# Crystals with the rock-salt structure and their calculated density of states near the Fermi level, lattice parameter a and density

Using GPAW 26.7.0 with PBE+D3, we computed the density of states near the Fermi level, lattice parameter a and density of 8 crystals with the rock-salt structure, and the table reports the results.

\begin{tabular}{lrrr}
\hline
crystal & DOS within 0.2 eV of the Fermi level (states/eV per atom) & a (Å) & density (g/cm³) \\
\hline
InTe & 0.5 & 6.2181 & 6.70 \\
CdTe & 0.4 & 6.0366 & 7.25 \\
LaP & 0.1 & 6.0058 & 5.21 \\
InSe & 0.5 & 5.8571 & 6.41 \\
InS & 0.5 & 5.6287 & 5.47 \\
CeC & 0.8 & 5.1528 & 7.39 \\
ZnS & 0.1 & 5.0535 & 5.01 \\
CeN & 1.4 & 5.0177 & 8.10 \\
\hline
\end{tabular}

The density of states near the Fermi level and the density broadly rise together: a higher density of states near the Fermi level usually goes with a higher density. Compared with CdTe, InSe has a higher density of states near the Fermi level (0.5 states/eV per atom versus 0.4 states/eV per atom) but a density that is lower (6.41 g/cm³ versus 7.25 g/cm³), contrary to the general tendency.